Below, the table shows the maximum gap near the Fermi level and substitution energy of 8 point defects in crystals that contain silicon, as we calculate them with LDA in SIESTA.

| crystal | crystal structure | defect | max. gap near the Fermi level (eV) | substitution energy (eV) |
|---|---|---|---|---|
| SiGeO4 | Cmmm | In-doped, cell of 24 atoms | 2.929 | 3.098 |
| MgSiO3 | R-3 | Sn-doped, cell of 70 atoms | 3.442 | 6.596 |
| SiC | zinc blende | B-doped, cell of 54 atoms | 1.266 | 2.429 |
| ZnSiN2 | P3m1 | In-doped, cell of 36 atoms | 0.954 | 2.246 |
| SiGeSn2O8 | C2/m | In-doped, cell of 36 atoms | 1.534 | 1.695 |
| Na2SiO3 | Cmc2_1 | Cl-doped, cell of 36 atoms | 3.604 | 6.439 |
| MgZnSi2O6 | R3 | Sb-doped, cell of 40 atoms | 2.651 | 7.206 |
| Si9Ge | R3m | Al-doped, cell of 40 atoms | 0.305 | 0.932 |

The substitution energy and the maximum gap near the Fermi level mostly rise together: a higher substitution energy usually comes with a larger maximum gap near the Fermi level. The trend breaks for Sb-doped MgZnSi2O6 and Cl-doped Na2SiO3. Although the substitution energy of Sb-doped MgZnSi2O6 is higher (7.206 eV, compared with 6.439 eV for Cl-doped Na2SiO3), the maximum gap near the Fermi level of Sb-doped MgZnSi2O6 is smaller (2.651 eV, compared with 3.604 eV).